**Calculated formation energy, volume per atom, band gap and density for crystals that contain calcium**

Below are formation energy, volume per atom, band gap and density for 13 crystals that contain calcium. All numbers come from PBEsol calculations run in VASP.

\begin{tabular}{lrrrrr}
\hline
crystal & structure & formation energy (eV/atom) & volume per atom (Å³) & band gap (eV) & density (g/cm³) \\
\hline
CaCu2Pt3 & Cmmm & -0.423 & 16.39 & 0.0 & 12.70 \\
Ca2Sn3Pb3 & P-4m2 & -0.410 & 27.30 & 0.0 & 8.04 \\
CaHgP & P-62m & -0.613 & 21.90 & 0.0 & 6.87 \\
Ca2TiTaO6 & Fm-3m & -3.092 & 12.05 & 0.0 & 5.58 \\
Ba3SrCa2O6 & P-62m & -2.700 & 17.12 & 2.7 & 5.46 \\
Ca2Sn2Te3Se3 & Cm & -0.747 & 29.60 & 0.0 & 5.26 \\
SrCa2IrO6 & Fm-3m & -1.877 & 14.62 & 0.0 & 5.18 \\
Ca2NbSnO6 & P4/mmm & -2.495 & 12.93 & 0.0 & 4.98 \\
Ca3HfTiO7 & I4mm & -3.230 & 12.86 & 1.7 & 4.93 \\
Sr4CaO5 & I4/m & -2.860 & 16.27 & 3.2 & 4.80 \\
CsCaI3 & Pnma & -1.807 & 42.46 & 3.4 & 4.33 \\
Ca2CuO3 & Immm & -2.283 & 12.27 & 0.0 & 4.32 \\
Ca4SnAs & I4mm & -0.735 & 28.75 & 0.0 & 3.41 \\
\hline
\end{tabular}

Between Ca2TiTaO6 (12.05 Å³) and CsCaI3 (42.46 Å³) lies the whole spread of volume per atom in this table. The formation energy mostly follows the volume per atom: the larger the one, the higher the other, with some exceptions.

CsCaI3 and CaCu2Pt3 go against this: CsCaI3 has the larger volume per atom (42.46 Å³ against 16.39 Å³), yet its formation energy is lower, −1.807 eV/atom against −0.423 eV/atom. Averaged over the 7 crystals that contain oxygen, the volume per atom is 14.02 Å³, against 27.73 Å³ for the rest. For CaCu2Pt3 the volume per atom is 16.39 Å³ and for Sr4CaO5 it is 16.27 Å³, nearly equal. The formation energy, however, is −0.423 eV/atom for CaCu2Pt3 and −2.860 eV/atom for Sr4CaO5. Band gaps calculated with PBEsol are usually smaller than measured ones.